**Point defects in crystals that contain aluminium compared by distance to the site's neighbours and change in volume per atom**

For 7 point defects in crystals that contain aluminium, the distance to the site's neighbours and change in volume per atom listed here come from calculations with optB88-vdW, carried out in SIESTA 5.4.2.

```
crystal      crystal structure                      defect  mean distance to neighbours (Å)  change in volume (%)
AlInCu                    Amm2                      25% Hg                            3.090                −1.233
AlInAs2                  P-4m2                    12.5% Sn                            2.736                 1.188
Al3Ir                 P6_3/mmc                      25% Pt                            2.725                 0.693
AlGa4In2Sb7                R3m                    14.3% Se                            2.714                −0.540
Al2Pt             antifluorite                      25% Zn                            2.610                −0.192
AlGa3P2N2                 P3m1                       25% S                            2.441                 9.110
AlInSbP                     Cm  Fe-doped, cell of 24 atoms                            2.430                −1.401
```

Of all the crystals listed, AlInCu with 25% Hg has the largest distance to the site's neighbours, namely 3.090 Å, and Fe-doped AlInSbP the smallest, namely 2.430 Å. Comparing the distance to the site's neighbours with the change in volume per atom reveals no obvious pattern among these crystals. Close as AlGa3P2N2 with 25% S and Fe-doped AlInSbP are in distance to the site's neighbours (2.441 Å and 2.430 Å), they stand well apart in change in volume per atom: 9.110 % for AlGa3P2N2 with 25% S, −1.401 % for Fe-doped AlInSbP.